Computed ionisation energy and band gap of films that contain sodium

VASP was used to compute the ionisation energy and band gap of 10 films that contain sodium with r2SCAN. The table collects the results.

| crystal | crystal structure | film | ionisation energy (eV) | band gap (eV) |
|---|---|---|---|---|
| CsNa2Bi(110) | Heusler | 5.7 Å | 2.1 | 0.37 |
| NaCrS2(11-20) | R-3m | 8.8 Å | 4.5 | 0.45 |
| Na2Be2O3(001) | P2_1/c | 7.4 Å | 4.9 | 3.60 |
| Na3Bi(110) | Fm-3m | 10.8 Å | 3.3 | 0.22 |
| NaSb(001) | P2_1/c | 5.5 Å | 3.7 | 1.46 |
| Na3SbS4(001) | I-43m | 14.2 Å | 6.5 | 2.55 |
| NaBiO3(11-20) | R-3 | 8.4 Å | 7.2 | 1.33 |
| NaCdSb(010) | Pnma | 9.4 Å | 3.9 | 0.71 |
| Na2PdC2(11-20) | P-3m1 | 8.9 Å | 3.7 | 0.84 |
| NaNO2(010) | Imm2 | 8.1 Å | 6.5 | 2.14 |

Sort the crystals by band gap, and the ionisation energy mostly climbs along with it. Na2Be2O3(001) and NaBiO3(11-20) go against the trend. The band gap is 3.60 eV for Na2Be2O3(001) and 1.33 eV for NaBiO3(11-20). But the ionisation energy is 4.9 eV for Na2Be2O3(001) and 7.2 eV for NaBiO3(11-20), so it is lower for Na2Be2O3(001). At the top for band gap stands Na2Be2O3(001), with 3.60 eV. At the bottom stands Na3Bi(110), with 0.22 eV.